The following table holds 9 films with (0001) faces together with their ionisation energy, electron affinity and band gap, all calculated by me with PBEsol in CP2K. The structures used here had already been relaxed with PBE.

| crystal | crystal structure | film | ionisation energy (eV) | electron affinity (eV) | band gap (eV) |
|---|---|---|---|---|---|
| AlN(0001) | – | 15 Å, Al at the surface | 5.41 | 1.97 | 3.44 |
| ZnSnO3(0001) | R-3 | 19.1 Å | 7.02 | 5.60 | 1.42 |
| Lu2O3(0001) | P-3m1 | 5.8 Å | 6.48 | 3.22 | 3.26 |
| Si2SO3(0001) | – | 7 Å, S at the surface | 7.13 | 4.43 | 2.70 |
| Al5Ga2N7(0001) | – | 15 Å, Ga at the surface | 4.87 | 2.67 | 2.20 |
| Al5In2N7(0001) | – | 15 Å, In at the surface | 2.63 | 2.20 | 0.43 |
| Si2SeO3(0001) | – | 7 Å, Se at the surface | 6.39 | 4.15 | 2.24 |
| SiO2(0001) | – | 7 Å, O at the surface | 8.42 | 4.99 | 3.44 |
| Sc2Al5N7(0001) | – | 15 Å, Sc at the surface | 3.65 | 1.10 | 2.55 |

The ionisation energy is highest for SiO2(0001), with 8.42 eV, and lowest for Al5In2N7(0001), with 2.63 eV. Crystals with a larger electron affinity mostly have a higher ionisation energy as well. I note an exception in ZnSnO3(0001) and Si2SO3(0001): ZnSnO3(0001) has the larger electron affinity (5.60 eV, against 4.43 eV for Si2SO3(0001)), while its ionisation energy of 7.02 eV is lower than the 7.13 eV of Si2SO3(0001). Split into two groups, the table gives a mean ionisation energy of 7.09 eV for the 5 crystals that contain oxygen and 4.14 eV for all others.